Here are the band gaps of 8 crystals that contain cadmium, as obtained from HSE06@PBE calculations with GPAW. The crystal structures were relaxed with r2SCAN beforehand, and these calculations use those geometries. The mean atomic mass is given by the composition, so it does not come out of the calculations.

\begin{tabular}{lrrr}
\hline
crystal & structure & mean atomic mass (u) & band gap (eV) \\
\hline
MgCdHg2Se4 & Pmm2 & 107 & 1.00 \\
ZnCd4Te5 & Imm2 & 115 & 1.43 \\
Zn2CdTe3 & C222\_1 & 104 & 1.75 \\
ZnCdSeS & Pm & 72 & 1.84 \\
Cd3WN4 & Pmn2\_1 & 72 & 2.15 \\
MgIn4CdS8 & F-43m & 61 & 2.41 \\
CdSnO3 & Pnma & 56 & 2.49 \\
Mg7Zn2CdSe4S6 & P1 & 46 & 3.09 \\
\hline
\end{tabular}

Mg7Zn2CdSe4S6 has the largest band gap in the table at 3.09 eV, and MgCdHg2Se4 the smallest band gap at 1.00 eV. The band gap and the mean atomic mass tend to move in opposite directions in this table. An exception to this is ZnCd4Te5 compared with MgCdHg2Se4. Its band gap is larger (1.43 eV against 1.00 eV), and still its mean atomic mass (115 u) is higher than that of MgCdHg2Se4 (107 u). Of these crystals, 3 contain sulfur. Their mean band gap is 2.45 eV, while the others have a mean of 1.76 eV.